Here we give the minimum direct gaps of 14 crystals of three elements. The values come from DSH calculations in VASP. The structures used here come from an earlier relaxation with HSE06. The mean atomic mass comes from the formula alone, not from the calculations.

```
crystal  structure  minimum direct gap (eV)  mean atomic mass (u)
BaGeF6        R-3m                    12.35                  40.5
BaSnF6        R-3m                    11.18                  46.3
TiSiO4       F-43m                     9.45                  23.3
Ca2SiO4     I4/mmm                     8.60                  24.6
SnSiO4       F-43m                     8.50                  35.1
InAsF6         R-3                     7.21                  38.0
TaTlF8        Amm2                     6.81                  53.7
InSbF6         R-3                     6.55                  43.8
TlSbF8        Amm2                     6.23                  47.8
Ba2ZrO4     I4/mmm                     6.08                  61.4
BaSrO2       P-3m1                     5.60                  64.2
Sr2TiO4     I4/mmm                     5.00                  41.0
GaAgO2        R-3m                     3.95                  52.4
AlInAs2       P3m1                     1.43                  72.9
```

As a rule, the mean atomic mass is lower where the minimum direct gap is larger. The rule does not always hold. Sr2TiO4 and TaTlF8 are a counterexample. With 6.81 eV against 5.00 eV, TaTlF8 has the larger minimum direct gap. But its mean atomic mass is higher: 53.7 u, against 41.0 u for Sr2TiO4. BaSnF6 and InAsF6 also break the trend. The minimum direct gap of BaSnF6 is larger, at 11.18 eV against 7.21 eV. But the mean atomic mass of BaSnF6 is higher, at 46.3 u against 38.0 u.